**Densities of crystals of space group I4/mmm**

Using PBE in the unnamed code, we obtained the densities of 11 crystals of space group I4/mmm. The table shows them. The mean atomic mass follows directly from the composition. It is not computed.

| crystal | density (g/cm³) | mean atomic mass (u) |
|---|---|---|
| Au | 18.20 | 197 |
| Al3Ga2N5 | 5.38 | 29 |
| Ti2Be | 4.02 | 35 |
| Zn2CdTe3 | 6.17 | 104 |
| ZrTi2C3 | 5.49 | 37 |
| RhC3 | 6.67 | 35 |
| Cd2As | 7.38 | 100 |
| Pd2Ir | 14.78 | 135 |
| GaB | 5.53 | 40 |
| Sn3Te | 6.88 | 121 |
| Na2I | 2.54 | 58 |

For density, Au stands at the top with 18.20 g/cm³. Na2I stands at the bottom with 2.54 g/cm³. A trend links the two properties. When the mean atomic mass is higher, the density is usually higher as well. Na2I and RhC3 go against this trend. The mean atomic mass of Na2I is higher (58 u against 35 u). Yet its density is lower: 2.54 g/cm³ against 6.67 g/cm³. More space per atom makes Na2I less dense than RhC3. The volume per atom is 37.65 Å³ for Na2I and 8.65 Å³ for RhC3. This more than offsets the heavier atoms of Na2I.